Below are 9 point defects in crystals that contain phosphorus. For each, the table gives maximum atomic spin moment and maximum gap near the Fermi level as calculated with r2SCAN+rVV10 in the unnamed code. Structures were relaxed with r2SCAN before these calculations.

```json
[
  {"crystal": "AlGa3As2P2", "crystal structure": "Cm", "defect": "Pb-doped, cell of 32 atoms", "max. spin moment of an atom (μB)": 0.113, "max. gap near the Fermi level (eV)": 0.893},
  {"crystal": "Al4AsP3", "crystal structure": "Amm2", "defect": "Sn-doped, cell of 48 atoms", "max. spin moment of an atom (μB)": 0.118, "max. gap near the Fermi level (eV)": 0.659},
  {"crystal": "GaInP2", "crystal structure": "Pmn2_1", "defect": "Fe-doped, cell of 32 atoms", "max. spin moment of an atom (μB)": 3.470, "max. gap near the Fermi level (eV)": 0.504},
  {"crystal": "FePS", "crystal structure": "P2_1/c", "defect": "Mn-doped, cell of 36 atoms", "max. spin moment of an atom (μB)": 1.440, "max. gap near the Fermi level (eV)": 0.436},
  {"crystal": "CuPN2", "crystal structure": "I-42d", "defect": "Te-doped, cell of 32 atoms", "max. spin moment of an atom (μB)": 0.184, "max. gap near the Fermi level (eV)": 0.396},
  {"crystal": "Cu2WP2Cl2", "crystal structure": "–", "defect": "P vacancy, sheet, cell of 27 atoms", "max. spin moment of an atom (μB)": 0.306, "max. gap near the Fermi level (eV)": 0.381},
  {"crystal": "Cu2AgPS4", "crystal structure": "Pmn2_1", "defect": "Pb-doped, cell of 32 atoms", "max. spin moment of an atom (μB)": 0.224, "max. gap near the Fermi level (eV)": 0.377},
  {"crystal": "AlGaIn2As2P2", "crystal structure": "Fmm2", "defect": "Fe-doped, cell of 32 atoms", "max. spin moment of an atom (μB)": 3.502, "max. gap near the Fermi level (eV)": 0.303},
  {"crystal": "Cu3PSe4", "crystal structure": "Pmn2_1", "defect": "Mn-doped, cell of 32 atoms", "max. spin moment of an atom (μB)": 4.143, "max. gap near the Fermi level (eV)": 0.218}
]
```

The largest maximum gap near the Fermi level is that of Pb-doped AlGa3As2P2, at 0.893 eV. The smallest maximum gap near the Fermi level is that of Mn-doped Cu3PSe4, at 0.218 eV. The maximum gap near the Fermi level mostly runs against the maximum atomic spin moment. A larger maximum atomic spin moment tends to mean a smaller maximum gap near the Fermi level.

An example that breaks the trend is Fe-doped GaInP2, whose maximum atomic spin moment of 3.470 μB is larger than the 0.224 μB of Pb-doped Cu2AgPS4, but whose maximum gap near the Fermi level of 0.504 eV is larger than the 0.377 eV of Pb-doped Cu2AgPS4. The mean maximum gap near the Fermi level is 0.618 eV over the 3 crystals that contain aluminium. Over the others it is 0.385 eV.